The table below lists the density and lattice parameter a of 7 crystals of space group Cmmm. All values were calculated with PBE+U in VASP.

| crystal | density (g/cm³) | a (Å) |
|---|---|---|
| MgCdF4 | 4.309 | 7.05 |
| TiWO4 | 7.258 | 6.70 |
| BeCdF4 | 4.679 | 6.43 |
| ZnCdF4 | 5.191 | 6.98 |
| CaCdF4 | 3.884 | 7.34 |
| WSi3O8 | 6.127 | 6.02 |
| HfTiS2O2 | 5.612 | 6.76 |

Among these crystals, the density is highest for TiWO4, where it reaches 7.258 g/cm³. It is lowest for CaCdF4, at 3.884 g/cm³. Comparing any two crystals in the table, the one with the larger lattice parameter a will usually have the lower density. This is a general pattern rather than a rule without exceptions. HfTiS2O2 does not follow this pattern. Its lattice parameter a of 6.76 Å is larger than the 6.43 Å of BeCdF4, yet its density, 5.612 g/cm³, is higher than that of BeCdF4 (4.679 g/cm³). We can split the table into two groups. The 4 crystals that contain cadmium have an average density of 4.516 g/cm³, and the other crystals average 6.332 g/cm³.